### Results for elemental crystals: product of resistivity and mean free path, Poisson's ratio, shear modulus and mean nearest-neighbour distance

Here the calculated product of resistivity and mean free path, Poisson's ratio, shear modulus and mean nearest-neighbour distance are shown for 9 elemental crystals. The values come from PBEsol calculations carried out in GPAW 26.7.0.

| crystal | structure | resistivity × mean free path (×10⁻¹⁶ Ω m²) | Poisson's ratio | shear modulus (GPa) | mean nearest-neighbour distance (Å) |
|---|---|---|---|---|---|
| Na | bcc | 14.007 | 0.34 | 2.82 | 3.6112 |
| Li | bcc | 9.473 | 0.36 | 4.31 | 2.9827 |
| Ba | I4/mmm | 23.091 | 0.22 | 6.39 | 4.2373 |
| Sr | bcc | 30.169 | 0.27 | 7.05 | 4.0486 |
| Mg | hcp | 9.510 | 0.27 | 19.97 | 3.1634 |
| Si | I4_1/amd | 6.099 | 0.31 | 50.47 | 2.4832 |
| Cu | fcc | 6.577 | 0.34 | 59.25 | 2.5257 |
| Ir | hcp | 3.849 | 0.32 | 159.67 | 2.7050 |
| Ir | fcc | 3.703 | 0.24 | 242.89 | 2.7069 |

The two ends of the mean nearest-neighbour distance column are Ba, whose value of 4.2373 Å is the largest, and Si, whose value of 2.4832 Å is the smallest. Across most of the table, the crystals with a larger product of resistivity and mean free path are also the ones with a larger mean nearest-neighbour distance. This does not hold for Si and Ir (fcc). Although Si has the larger product of resistivity and mean free path of the two (6.099 ×10⁻¹⁶ Ω m² against 3.703 ×10⁻¹⁶ Ω m²), its mean nearest-neighbour distance is smaller, at 2.4832 Å against 2.7069 Å.